The table lists the density of states near the Fermi level and work function of 10 films that contain platinum, calculated with PBEsol in VASP 6.6.1. The crystal structures had been relaxed with PBE before these calculations.

| crystal | crystal structure | film | DOS within 0.2 eV of the Fermi level (states/eV per atom) | work function (eV) |
|---|---|---|---|---|
| PtMo(100) | – | 9 Å, Mo at the surface | 0.951 | 5.2 |
| PtW(110) | P4/mmm | 11.6 Å | 0.900 | 4.8 |
| PtRhPb4(110) | Cmme | 10.1 Å | 0.706 | 4.1 |
| Ti2Pt2Si3Ge(010) | – | 9 Å, Ge at the surface | 0.622 | 4.6 |
| AuPtSn2(11-20) | P-3m1 | 8.6 Å | 0.621 | 4.6 |
| LaPtGe(110) | I4_1md | 4.6 Å | 0.578 | 3.1 |
| PtTe(11-20) | R-3m | 7.9 Å | 0.488 | 4.9 |
| SrPtSi(001) | P2_13 | 13.1 Å | 0.456 | 3.4 |
| CoPtSi4(11-20) | R-3m | 3.9 Å | 0.435 | 4.8 |
| PdPtSi(110) | half-Heusler | 4.1 Å | 0.428 | 5.2 |

No clear relation between the work function and the density of states near the Fermi level appeared in this table. Across the table, the density of states near the Fermi level ranged from 0.428 states/eV per atom for PdPtSi(110) to 0.951 states/eV per atom for PtMo(100). Averaged over the 4 crystals that contain silicon, the density of states near the Fermi level was 0.485 states/eV per atom, against 0.707 states/eV per atom for the rest.